## Work function and density of states near the Fermi level of films with (100) faces

The table below gives work function and density of states near the Fermi level for 13 films with (100) faces, all calculated with r2SCAN using the unnamed code. The crystal structures were relaxed with PBE before these calculations.

```
crystal           crystal structure    film  work function (eV)  DOS within 0.2 eV of the Fermi level (states/eV per atom)
NiGe(100)                      Pnma   5.4 Å               4.605                                                       0.58
Ru2SbP(100)                  Pmn2_1   7.9 Å               4.774                                                       0.71
Au9HgSn2(100)                    C2  13.2 Å               4.644                                                       0.28
WMoN2(100)                     Imm2   7.2 Å               4.478                                                       0.56
WMoSi4(100)                    C2/m   8.1 Å               4.571                                                       0.51
SrZrGa2Ag2(100)                Imm2   8.6 Å               3.475                                                       0.69
ZrHfN(100)                   Pmn2_1   6.6 Å               3.155                                                       0.81
TiNbO4(100)                   I-4m2   3.9 Å               3.911                                                       0.39
Ni3IrSi2Ge2(100)               I4mm   6.9 Å               4.770                                                       0.48
Si3GeC2(100)                  I-4m2   9.8 Å               4.600                                                       0.12
Cu3Se2(100)                 P-42_1m  12.8 Å               5.632                                                       0.72
FeCo(100)                      Cmmm   7.1 Å               3.752                                                       0.57
Nb2CN(100)                     Imm2   9.0 Å               4.013                                                       0.58
```

Density of states near the Fermi level ranges from 0.12 states/eV per atom for Si3GeC2(100) up to 0.81 states/eV per atom for ZrHfN(100). Work function does not follow density of states near the Fermi level in any obvious way in these data. Averaged over the 3 crystals that contain silicon, the density of states near the Fermi level is 0.37 states/eV per atom, against 0.59 states/eV per atom for the rest.